### Computed formation energy, elastic constant C11 and elastic constant C44 for crystals of two elements

The table below holds the formation energy, elastic constant C11 and elastic constant C44 of 10 crystals of two elements. All values were calculated with PBE in GPAW.

```
crystal,formation energy (eV/atom),C11 (GPa),C44 (GPa)
ScN (rock salt),-1.92,395.44,168.1
CrN (rock salt),-0.33,377.75,90.5
Si3N4 (I-43d),-0.91,368.51,205.2
MoP (WC type),-0.68,339.08,168.2
ZnPt (P4/mmm),-0.55,286.73,78.0
TiAs (NiAs type),-0.91,164.79,114.3
LiAl3 (I4/mmm),-0.09,122.05,32.3
Cu2S (antifluorite),-0.05,112.31,29.2
BaSi2 (P6/mmm),-0.33,62.93,41.7
Na2S (P6_3/mmc),-0.98,48.72,17.9
```

A higher elastic constant C44 mostly goes with a higher elastic constant C11. A counterexample is Si3N4, whose elastic constant C44 of 205.2 GPa is higher than the 168.1 GPa of ScN, while its elastic constant C11, 368.51 GPa, is lower than the 395.44 GPa found for ScN.

The elastic constant C44 of Si3N4, 205.2 GPa, is the highest in the table, and that of Na2S, 17.9 GPa, is the lowest. The mean elastic constant C44 is 154.6 GPa for the 3 crystals that contain nitrogen and 68.8 GPa for all others.